**Crystals that contain sulfur: volume per atom, density and band gap**

The 9 crystals that contain sulfur in the table below were treated with optB88-vdW+U in VASP, and their calculated volume per atom, density and band gap are listed. The calculations say nothing about the synthesisability of these crystals, some of which have been proposed only on paper.

```json
[
  {"crystal": "Zn3CdSeS3", "volume per atom (Å³)": 21.7, "density (g/cm³)": 4.63, "band gap (eV)": 1.5},
  {"crystal": "Zn3TeS2", "volume per atom (Å³)": 22.6, "density (g/cm³)": 4.76, "band gap (eV)": 0.3},
  {"crystal": "Zn2Be2Te2SeS", "volume per atom (Å³)": 22.3, "density (g/cm³)": 4.80, "band gap (eV)": 1.1},
  {"crystal": "Cd3TeS2", "volume per atom (Å³)": 28.9, "density (g/cm³)": 5.06, "band gap (eV)": 0.0},
  {"crystal": "Zn2Cd2Te2SeS", "volume per atom (Å³)": 28.3, "density (g/cm³)": 5.30, "band gap (eV)": 0.6},
  {"crystal": "Zn3HgSeS3", "volume per atom (Å³)": 21.8, "density (g/cm³)": 5.43, "band gap (eV)": 0.9},
  {"crystal": "Zn2Pb2Te2SeS", "volume per atom (Å³)": 33.2, "density (g/cm³)": 5.70, "band gap (eV)": 0.6},
  {"crystal": "Zn2Hg2Te2SeS", "volume per atom (Å³)": 28.7, "density (g/cm³)": 6.49, "band gap (eV)": 0.0},
  {"crystal": "Hg3TeS2", "volume per atom (Å³)": 29.9, "density (g/cm³)": 7.33, "band gap (eV)": 0.0}
]
```

In general, the volume per atom tends to be larger where the density is higher. The comparison of Zn3HgSeS3 with Zn3TeS2 runs counter to this trend. Although Zn3HgSeS3 has the higher density of the two (5.43 g/cm³ against 4.76 g/cm³), its volume per atom is smaller (21.8 Å³ against 22.6 Å³). Density is obtained as the mean atomic mass over the volume per atom. For a mass in u and a volume in Å³, a factor of 1.6605 converts the quotient to g/cm³. Values of the density range from 4.63 g/cm³ for Zn3CdSeS3 to 7.33 g/cm³ for Hg3TeS2. Averaged over the 3 crystals that contain mercury, the density is 6.42 g/cm³. For the other crystals the mean is 5.04 g/cm³. The density grows with each step down the group in the series Zn3TeS2 4.76 g/cm³, Cd3TeS2 5.06 g/cm³, Hg3TeS2 7.33 g/cm³, in which all other elements are kept the same.